### Calculated density of states near the Fermi level, Fermi velocity and maximum atomic spin moment for crystals that contain silver

The table contains 12 crystals that contain silver together with their density of states near the Fermi level, Fermi velocity and maximum atomic spin moment, which were calculated with LDA in SIESTA. All crystals had first been relaxed with PBE, and these structures were then used for the calculations.

```
crystal    structure  DOS within 0.2 eV of the Fermi level (states/eV per atom)  mean Fermi velocity (×10⁵ m/s)  max. spin moment of an atom (μB)
VAg3      Cu3Au type                                                       0.74                            3.31                               2.8
CoAgPdPt        Pmmm                                                       1.59                            2.29                               2.0
CoAgAu2         Pmm2                                                       1.15                            2.57                               1.8
Co2AgRh         P3m1                                                       0.87                            3.49                               1.7
CoAg            R-3m                                                       1.28                            2.91                               1.7
Co2AgIr         P3m1                                                       0.92                            3.18                               1.7
CoAg           P-3m1                                                       0.65                            4.39                               1.7
Co2AgRu         P3m1                                                       1.00                            3.05                               1.7
CoAg2Sn      Heusler                                                       1.52                            1.93                               1.5
CoCu2Ag         C2/m                                                       0.98                            2.76                               1.5
CoCu2Ag         Cmmm                                                       0.85                            3.00                               1.5
Ni2AgAu         C2/m                                                       1.22                            2.69                               0.4
```

I found that a higher density of states near the Fermi level usually went together with a lower Fermi velocity. An exception to this was CoAg (R-3m): its density of states near the Fermi level (1.28 states/eV per atom) was higher than that of CoAgAu2 (1.15 states/eV per atom), but its Fermi velocity (2.91 ×10⁵ m/s) was higher than that of CoAgAu2 (2.57 ×10⁵ m/s).